## Results for crystals of space group P6_3/mmc: densities of states near the Fermi level

For this table we calculated the densities of states near the Fermi level of 8 crystals of space group P6_3/mmc, using PBEsol as implemented in Quantum ESPRESSO. The structures used here were relaxed beforehand with PBE. No calculation was needed for the mean atomic mass, because it is set by the formula of each crystal.

```
crystal,DOS within 0.2 eV of the Fermi level (states/eV per atom),mean atomic mass (u)
LiHg3,0.29,152.18
MoC,0.34,53.98
Ti2AlC,0.34,33.68
Pt2Si,0.41,139.41
BaTiTe3,0.43,113.60
CsScCl3,0.47,56.84
Pt2Ge,0.53,154.26
CsCoCl3,0.88,59.64
```

- In this table, mean atomic mass and density of states near the Fermi level do not appear to be related in any clear way.
- Of all entries, LiHg3 has the lowest density of states near the Fermi level and CsCoCl3 the highest, at 0.29 states/eV per atom and 0.88 states/eV per atom respectively.
- Although LiHg3 and Pt2Ge match closely in mean atomic mass, at 152.18 u and 154.26 u, they differ clearly in density of states near the Fermi level, at 0.29 states/eV per atom and 0.53 states/eV per atom.